## Computed formation energy, density and mean nearest-neighbour distance for a set of crystals of space group Imm2

Listed in the table are the formation energy, density and mean nearest-neighbour distance of 8 crystals of space group Imm2, computed with SevenNet-0 using the SevenNet code. Do not mistake the mean atomic mass for a computed property, because it comes straight from the formula of each crystal.

\begin{tabular}{lrrrr}
\hline
crystal & formation energy (eV/atom) & density (g/cm³) & mean atomic mass (u) & mean nearest-neighbour distance (Å) \\
\hline
ZrTi2GeO8 & -2.734 & 4.82 & 32.30 & 1.9482 \\
Ti4MoCN4 & -1.327 & 6.05 & 35.55 & 2.1089 \\
TaMoN2 & -0.658 & 11.72 & 76.23 & 2.2221 \\
AlGa4P5 & -0.471 & 3.66 & 46.07 & 2.3808 \\
Si3GeSn2 & 0.112 & 4.29 & 65.72 & 2.5038 \\
Pt3Ru & 0.075 & 18.61 & 171.58 & 2.7295 \\
ZnCd2Te3 & -0.483 & 5.48 & 112.17 & 2.7465 \\
Cd2PbTe2Se & -0.471 & 5.65 & 127.70 & 2.8378 \\
\hline
\end{tabular}

At one end of the range is Cd2PbTe2Se, whose mean nearest-neighbour distance is largest in the table at 2.8378 Å, and at the other end is ZrTi2GeO8, whose mean nearest-neighbour distance is smallest, at 1.9482 Å. If you sort the table by mean atomic mass, you will find that a higher mean atomic mass generally means a larger mean nearest-neighbour distance. Not every pair follows this pattern. Compare TaMoN2 and AlGa4P5: TaMoN2 has the higher mean atomic mass, 76.23 u to 46.07 u, and still its mean nearest-neighbour distance, 2.2221 Å, is smaller than the 2.3808 Å of AlGa4P5.